**Elastic constant C44, shear modulus and band gap for a set of crystals with the zinc-blende structure**

Here we give the elastic constant C44, shear modulus and band gap of 7 crystals with the zinc-blende structure. The values come from LDA calculations in CP2K. Measured band gaps are usually larger than those from LDA.

| crystal | C44 (GPa) | shear modulus (GPa) | band gap (eV) |
|---|---|---|---|
| CdO | 27.2 | 14.88 | 0.000 |
| HgS | 24.5 | 15.78 | 0.000 |
| GaBi | 31.6 | 24.63 | 0.000 |
| ZnSe | 42.9 | 31.26 | 1.213 |
| AlSb | 40.8 | 32.24 | 1.162 |
| TiC | 59.0 | 35.01 | 0.288 |
| BSb | 111.8 | 93.35 | 0.756 |

The band gap and the elastic constant C44 tend to rise together. A larger band gap usually comes with a higher elastic constant C44. BSb and ZnSe are a counterexample. With 1.213 eV against 0.756 eV, ZnSe has the larger band gap. But its elastic constant C44 is lower: 42.9 GPa, against 111.8 GPa for BSb. AlSb and TiC also break the trend. The band gap of AlSb is larger, at 1.162 eV against 0.288 eV. But the elastic constant C44 of AlSb is lower, at 40.8 GPa against 59.0 GPa.